# Computed values of formation energy, effective electron mass and mean nearest-neighbour distance for crystals that contain tantalum

For 8 crystals that contain tantalum, the formation energy, effective electron mass and mean nearest-neighbour distance given below were calculated with r2SCAN, using VASP 6.6.1.

```
crystal	structure	formation energy (eV/atom)	electron mass (mₑ)	mean nearest-neighbour distance (Å)
TaCoSi	half-Heusler	-0.6216	1.49	2.422
TaNb5N6	Cm	-1.3437	0.50	2.215
YTaPb2O6	Pmm2	-2.5602	0.40	2.061
TaNbSb2O10	Pm	-2.2221	0.54	1.915
LaTa2AlO8	Cm	-3.1726	1.04	1.917
Ta3NbAl4O16	Immm	-3.1653	0.96	1.938
TaInPb2O6	I4/m	-2.0974	0.32	2.136
Li2TaBiO6	R3	-2.1615	0.71	1.976
```

Of the crystals listed, TaCoSi has the highest formation energy (−0.6216 eV/atom) and LaTa2AlO8 the lowest (−3.1726 eV/atom). Crystals with a larger mean nearest-neighbour distance generally have a higher formation energy as well. Ta3NbAl4O16 departs from this tendency: its mean nearest-neighbour distance is larger than that of TaNbSb2O10 (1.938 Å against 1.915 Å), yet its formation energy is lower (−3.1653 eV/atom against −2.2221 eV/atom).